## Results for crystals of space group R-3: net spin moment per atom and band gap on the k-point mesh

The table lists the net spin moment per atom and band gap on the k-point mesh of 17 crystals of space group R-3, calculated with PBE+U in VASP. Gaps under 0.1 eV are given as zero.

```
crystal,net moment per atom (μB),gap on the k-point mesh (eV)
CaNiC2O6,0.200,3.89
KCoAsO4,0.429,2.23
TiFeO3,0.000,2.20
V3CoO7,0.000,1.81
NaLaNi6O8,0.000,1.42
BaMn2Fe2O8,0.000,1.26
GdCu3S3,1.000,1.07
Ni7SnO12,0.400,0.35
Gd3CoCu3Au2,2.319,0.00
KMn2As2O8,0.692,0.00
KCr7O12,0.950,0.00
EuPt5Bi,0.971,0.00
MgMn7O12,1.350,0.00
Cr7PtO12,1.000,0.00
BaMn4Ni3O12,0.900,0.00
BaEu2Au2,2.929,0.00
Ni6MoO12,0.316,0.00
```

The 13 crystals that contain oxygen have a mean net spin moment per atom of 0.480 μB, the others one of 1.805 μB. The net spin moment per atom and the band gap on the k-point mesh tend to move in opposite directions: where the net spin moment per atom is larger, the band gap on the k-point mesh is usually smaller. Compare GdCu3S3 and Ni6MoO12: the net spin moment per atom of GdCu3S3 is larger (1.000 μB against 0.316 μB), while its band gap on the k-point mesh of 1.07 eV is larger than the 0.00 eV of Ni6MoO12.